The following table holds the band gap and net spin moment per atom of 7 crystals of space group R-3c. The values come from calculations in the unnamed plane-wave code with HSE06. Structural relaxation was done in advance, with PBEsol.

| crystal | band gap (eV) | net moment per atom (μB) |
|---|---|---|
| Gd2O3 | 5.37 | 2.80 |
| Mn2O3 | 0.00 | 0.80 |
| V2O3 | 0.00 | 0.80 |
| FeCO3 | 0.00 | 0.80 |
| CrF3 | 4.61 | 0.75 |
| NiCO3 | 4.80 | 0.40 |
| Cr2O3 | 4.50 | 0.00 |

In the table, the net spin moment per atom of Gd2O3 (2.80 μB) is the largest, and that of Cr2O3 (0.00 μB) the smallest. Ordering the crystals by net spin moment per atom gives no recognisable order in the band gap.